Crystals of space group I4/mmm: effective electron masses

CP2K 2026.2 was used to calculate effective electron masses at the PBE level for 10 crystals of space group I4/mmm, and the table reports the values obtained. Atomic positions and cell parameters were taken from a preceding PBEsol relaxation. The mean atomic mass follows from the chemical formula and is therefore not an output of the calculations.

| crystal | electron mass (mₑ) | mean atomic mass (u) |
|---|---|---|
| Sr3Sc2S6 | 0.99 | 50 |
| NaLi4F5 | 0.85 | 15 |
| Na5Li3F8 | 0.63 | 18 |
| Ba4Zr2SnPbO12 | 0.25 | 62 |
| Ca4As2O | 0.25 | 47 |
| Sc2GaN3 | 0.25 | 34 |
| Ba3Zr2S7 | 0.24 | 68 |
| Sr4As2O | 0.23 | 74 |
| Ba4As2O | 0.19 | 102 |
| Bi2SO2 | 0.19 | 96 |

Going down the group in the series Ca4As2O 0.25 mₑ, Sr4As2O 0.23 mₑ, Ba4As2O 0.19 mₑ, the effective electron mass decreases monotonically. A higher mean atomic mass is mostly accompanied by a smaller effective electron mass. Sr3Sc2S6 and Na5Li3F8 deviate from this tendency. Sr3Sc2S6 has the higher mean atomic mass of the two (50 u against 18 u), yet its effective electron mass is larger than that of Na5Li3F8 (0.99 mₑ against 0.63 mₑ). Averaged over the 5 crystals that contain oxygen, the effective electron mass is 0.22 mₑ. Averaged over the rest, it is 0.59 mₑ.